On the densities of states near the Fermi level of crystals of space group P-3m1

For 19 crystals of space group P-3m1 we list here the densities of states near the Fermi level, which were obtained from calculations with PBE, carried out in SIESTA. It should be said that the structures were not relaxed in these calculations but had been relaxed beforehand with PBEsol. The mean atomic mass is listed alongside the calculated values, although it follows simply from the composition given by the formula.

```
crystal,mean atomic mass (u),DOS within 0.2 eV of the Fermi level (states/eV per atom)
Co2NiRu3,79.96,1.30
Fe3Co2Ni,57.35,1.20
BaV2H2,48.25,0.96
WMo2,125.25,0.81
NaAuO2,62.99,0.65
Ti4Cr2CN,40.18,0.60
Ti4Fe2CN,41.15,0.59
HfTa2SiC2,98.75,0.58
Na2NiGeO4,30.16,0.51
CrFeTe2,90.76,0.49
CdFe2SiO6,34.82,0.44
Zr2NbN3,52.90,0.37
Co2RuSi6,43.05,0.35
V2Co3Si4,43.45,0.34
HfTi2N3,52.71,0.34
Li2Mg3Au,47.29,0.34
ScTaP2,71.96,0.32
Ba2ZrTiSe6,88.76,0.30
Zr2HfCN2,66.83,0.28
```

- The density of states near the Fermi level and the mean atomic mass of these crystals do not appear to be related in any clear way.
- The 3 crystals that contain nickel have a mean density of states near the Fermi level of 1.00 states/eV per atom, whereas the others average 0.48 states/eV per atom.
- The highest density of states near the Fermi level in the table belongs to Co2NiRu3 and the lowest to Zr2HfCN2, the two values being 1.30 states/eV per atom and 0.28 states/eV per atom.